## Calculated mean nearest-neighbour distance, net spin moment per atom, density and effective electron mass for crystals that contain chlorine

Here are 9 crystals that contain chlorine, and for each one we've got the mean nearest-neighbour distance, net spin moment per atom, density and effective electron mass, computed with rev-vdW-DF2 using VASP 6.6.1.

| crystal | mean nearest-neighbour distance (Å) | net moment per atom (μB) | density (g/cm³) | electron mass (mₑ) |
|---|---|---|---|---|
| Cr2Cl3F3 (R3) | 2.10 | 0.750 | 3.2 | 4.3 |
| CrCoBr3Cl3 (R3) | 2.33 | 0.375 | 4.1 | 3.5 |
| CrFeBr3Cl3 (R3) | 2.40 | 0.250 | 3.8 | 3.0 |
| Re2Se4Cl5 (P1) | 2.27 | 0.091 | 4.9 | 2.6 |
| CrCl3 (C2/m) | 2.34 | 0.750 | 3.0 | 1.9 |
| Cr3AlCl4O4 (Amm2) | 2.07 | 0.750 | 3.5 | 1.6 |
| CrClO (Pmmn) | 2.09 | 1.000 | 3.6 | 1.3 |
| MnSnCl6 (R3) | 2.48 | 0.625 | 3.2 | 1.1 |
| BaMnAsCl (Cm) | 2.66 | 0.000 | 4.4 | 0.9 |

The largest net spin moment per atom in the table belongs to CrClO, at 1.000 μB, and the smallest to BaMnAsCl, at 0.000 μB. Crystals with a higher density mostly have a smaller net spin moment per atom. CrClO and MnSnCl6 don't follow the trend. The density of CrClO is 3.6 g/cm³, that of MnSnCl6 3.2 g/cm³, yet CrClO has the larger net spin moment per atom: 1.000 μB against 0.625 μB.